### Densities of crystals of space group R-3m

For 10 crystals of space group R-3m, densities were computed at the PET-OMat-S level with UPET 0.3.1, as listed below. Mean atomic mass needs no calculation. The formula fixes it.

```json
[
  {"crystal": "In2Co3Te2", "density (g/cm³)": 8.18, "mean atomic mass (u)": 94.52},
  {"crystal": "InNi", "density (g/cm³)": 8.69, "mean atomic mass (u)": 86.76},
  {"crystal": "CoPd", "density (g/cm³)": 10.27, "mean atomic mass (u)": 82.68},
  {"crystal": "GaAuO2", "density (g/cm³)": 9.89, "mean atomic mass (u)": 74.67},
  {"crystal": "LaCo2Si", "density (g/cm³)": 6.78, "mean atomic mass (u)": 71.22},
  {"crystal": "CsCrS2", "density (g/cm³)": 4.43, "mean atomic mass (u)": 62.26},
  {"crystal": "Y4InN5", "density (g/cm³)": 6.24, "mean atomic mass (u)": 54.05},
  {"crystal": "Si7Sn", "density (g/cm³)": 2.98, "mean atomic mass (u)": 39.41},
  {"crystal": "Mg3AlSi8", "density (g/cm³)": 2.35, "mean atomic mass (u)": 27.05},
  {"crystal": "LiNiO2", "density (g/cm³)": 4.67, "mean atomic mass (u)": 24.41}
]
```

Where the mean atomic mass is higher, the density is usually higher too. Counterexample: In2Co3Te2, mean atomic mass 94.52 u, density 8.18 g/cm³, against CoPd, mean atomic mass 82.68 u, density 10.27 g/cm³. The mean atomic mass is higher for In2Co3Te2, the density lower. In2Co3Te2 is less dense than CoPd despite its heavier atoms, because each atom takes up more room: 19.18 Å³ compared with 13.36 Å³. With density equal to mean atomic mass over volume per atom, that fully accounts for the result. Likewise, Si7Sn has a higher mean atomic mass than LiNiO2, with 39.41 u against 24.41 u, but a lower density, with 2.98 g/cm³ against 4.67 g/cm³. The lower density of Si7Sn comes from the room its atoms take up. Its volume per atom is 21.93 Å³, compared with 8.67 Å³ for LiNiO2, and this more than offsets the heavier atoms. The density ranges from 2.35 g/cm³ for Mg3AlSi8 to 10.27 g/cm³ for CoPd.